Table: net spin moment per atom and work function for films with (100) faces

Below are 11 films with (100) faces with their net spin moment per atom and work function, as calculated in GPAW with PBEsol.

```
crystal,crystal structure,film,net moment per atom (μB),work function (eV)
Fe3Ni2(100),C2/m,5.7 Å,1.860,4.7
Ta2FeO6(100),P4_2/mnm,9.6 Å,0.444,5.2
TiAu2(100),I4/mmm,5.1 Å,0.225,4.3
TaMnGe4(100),C2/m,12.4 Å,0.267,4.6
HfCo2Ni2W(100),–,"8 Å, Co at the surface",0.265,4.6
CeCuSb2(100),P4/nmm,8.7 Å,0.136,3.9
CrO2(100),P4_2/mnm,4.4 Å,0.667,5.8
V2W5Si5Ge3(100),–,"8 Å, V at the surface",0.143,4.6
FeCoB2(100),Pmn2_1,4.5 Å,0.350,5.2
Zr5Ti3Ga2(100),–,"8 Å, Ga at the surface",0.106,3.5
CoPd(100),–,"8 Å, Pd at the surface",1.139,4.6
```

On the whole, the work function and the net spin moment per atom go up together: a larger work function tends to come with a larger net spin moment per atom. FeCoB2(100) and CoPd(100) go the other way. Although the work function of FeCoB2(100) (5.2 eV) is larger than that of CoPd(100) (4.6 eV), the net spin moment per atom of FeCoB2(100) (0.350 μB) is smaller than that of CoPd(100) (1.139 μB). The largest work function in the table belongs to CrO2(100) (5.8 eV), the smallest work function to Zr5Ti3Ga2(100) (3.5 eV).